For 18 crystals of two elements, the table gives the elastic constant C11, elastic constant C12, Young's modulus and mean nearest-neighbour distance. These values come from calculations with BLYP, carried out in SIESTA.

| crystal | structure | C11 (GPa) | C12 (GPa) | Young's modulus (GPa) | mean nearest-neighbour distance (Å) |
|---|---|---|---|---|---|
| LiMg | CsCl type | 36.2 | 21.19 | 45 | 2.98 |
| NiSi | P2_13 | 162.9 | 144.47 | 71 | 2.43 |
| YAu | CsCl type | 118.6 | 67.20 | 79 | 3.14 |
| YF3 | ReO3 type | 209.9 | 12.39 | 83 | 2.20 |
| SrF2 | fluorite | 118.5 | 42.17 | 84 | 2.56 |
| InF3 | ReO3 type | 219.3 | 18.95 | 87 | 2.11 |
| CaF2 | fluorite | 146.2 | 36.85 | 93 | 2.41 |
| ScF3 | ReO3 type | 249.7 | 14.03 | 98 | 2.04 |
| MgF2 | fluorite | 273.1 | 35.38 | 127 | 2.18 |
| WO3 | P4/nmm | 317.7 | 178.17 | 206 | 1.85 |
| VIr | P4/mmm | 413.4 | 116.70 | 261 | 2.71 |
| WO3 | P6/mmm | 362.5 | 81.75 | 269 | 1.93 |
| CoRu | NiAs type | 376.1 | 167.80 | 274 | 2.61 |
| NbN | rock salt | 538.9 | 144.09 | 280 | 2.24 |
| AlN | wurtzite | 365.7 | 109.35 | 309 | 1.92 |
| Si3N4 | P6_3/m | 390.9 | 166.69 | 311 | 1.76 |
| ScN | rock salt | 350.8 | 100.09 | 347 | 2.28 |
| ZrN | rock salt | 480.9 | 107.44 | 350 | 2.33 |

Of all the crystals listed, ZrN has the highest Young's modulus (350 GPa) and LiMg the lowest (45 GPa). If we compare the elastic constant C11 with the Young's modulus, we find that the two rise together for the most part. VIr does not fit this tendency: its elastic constant C11 is higher than that of ScN (413.4 GPa against 350.8 GPa), yet its Young's modulus is lower (261 GPa against 347 GPa). Likewise, when we compare NiSi with SrF2, NiSi has the higher elastic constant C11 of the two, at 162.9 GPa versus 118.5 GPa, whereas its Young's modulus, 71 GPa, is lower than that of SrF2, which is 84 GPa. If we change only one element and move it down its group, the Young's modulus falls at each step: MgF2 127 GPa, CaF2 93 GPa, SrF2 84 GPa. If we separate out the 5 crystals that contain nitrogen, their mean Young's modulus is 319 GPa, against 137 GPa for the rest.